### Hydrogen interstitials compared by maximum atomic spin moment and gap between filled and empty levels

VASP 6.6.1 calculations with r2SCAN give the maximum atomic spin moment and gap between filled and empty levels of the 16 hydrogen interstitials listed here. Structures were relaxed beforehand with PBEsol.

```
crystal    crystal structure                                                                     defect  max. spin moment of an atom (μB)  gap between filled and empty levels (eV)
NiP2O6                 P-31m                                           H interstitial, cell of 28 atoms                             1.534                                     0.000
Mg3NiF8                 P2/m                                           H interstitial, cell of 25 atoms                             1.442                                     0.211
K2PtF6                 P-3m1                                           H interstitial, cell of 28 atoms                             0.688                                     1.708
Si3CO8                    C2                                           H interstitial, cell of 25 atoms                             0.435                                     2.835
MgH4C4O4                  C2                                           H interstitial, cell of 27 atoms                             0.386                                     1.569
SiO2                  Pna2_1                                           H interstitial, cell of 25 atoms                             0.380                                     4.154
TiSi3O8                 C2/m                                           H interstitial, cell of 37 atoms                             0.370                                     0.000
BaTiO3                  P4mm                                           H interstitial, cell of 41 atoms                             0.345                                     0.673
Ba2BrClF2               P4mm                                           H interstitial, cell of 25 atoms                             0.341                                     2.628
Na5BrCl4                R-3m                                           H interstitial, cell of 31 atoms                             0.337                                     2.651
AlN                 wurtzite                                           H interstitial, cell of 49 atoms                             0.295                                     1.706
RbLiSe                P4/nmm                                           H interstitial, cell of 25 atoms                             0.291                                     0.435
YAlO3                    R32                                           H interstitial, cell of 41 atoms                             0.287                                     0.821
Al3BN4                 P-42m  H interstitial, +2.4% biaxial strain in the (001) plane, cell of 33 atoms                             0.211                                     0.484
Al2PbS4                 Cccm                                           H interstitial, cell of 29 atoms                             0.163                                     0.572
Al2AsP                   R3m                                           H interstitial, cell of 29 atoms                             0.100                                     0.000
```

The maximum atomic spin moment appears unrelated to the gap between filled and empty levels within this set. The 3 crystals that contain silicon have a mean gap between filled and empty levels of 2.330 eV, against 1.035 eV for the rest.